The following effective hole mass and band gap of 6 crystals that contain silver come from calculations I ran in VASP 6.6.1 with r2SCAN+rVV10. The crystal structures were relaxed beforehand with r2SCAN. The mean atomic mass needs no calculation. I derived it from the formula of each crystal.

```json
[
  {"crystal": "InAgS2 (I-42d)", "hole mass (mₑ)": 0.3, "band gap (eV)": 0.8, "mean atomic mass (u)": 71.70},
  {"crystal": "VAg3O4 (C2/c)", "hole mass (mₑ)": 1.3, "band gap (eV)": 1.1, "mean atomic mass (u)": 54.82},
  {"crystal": "BaAg2S2 (I4/mmm)", "hole mass (mₑ)": 1.0, "band gap (eV)": 1.3, "mean atomic mass (u)": 83.44},
  {"crystal": "K2AgSbS4 (Fddd)", "hole mass (mₑ)": 1.6, "band gap (eV)": 1.9, "mean atomic mass (u)": 54.51},
  {"crystal": "K2NbAgS4 (Fddd)", "hole mass (mₑ)": 1.4, "band gap (eV)": 2.4, "mean atomic mass (u)": 50.90},
  {"crystal": "K2TaAgS4 (Fddd)", "hole mass (mₑ)": 1.4, "band gap (eV)": 2.8, "mean atomic mass (u)": 61.91}
]
```

Of all entries, K2TaAgS4 shows the largest band gap (2.8 eV) and InAgS2 the smallest (0.8 eV). As a rule, a larger band gap goes with a larger effective hole mass in this table, with some exceptions. K2TaAgS4 and K2AgSbS4 go against this: K2TaAgS4 has the larger band gap of the two (2.8 eV against 1.9 eV), yet its effective hole mass is smaller (1.4 mₑ against 1.6 mₑ). I find a mean band gap of 2.4 eV for the 3 crystals that contain potassium and of 1.1 eV for the remainder.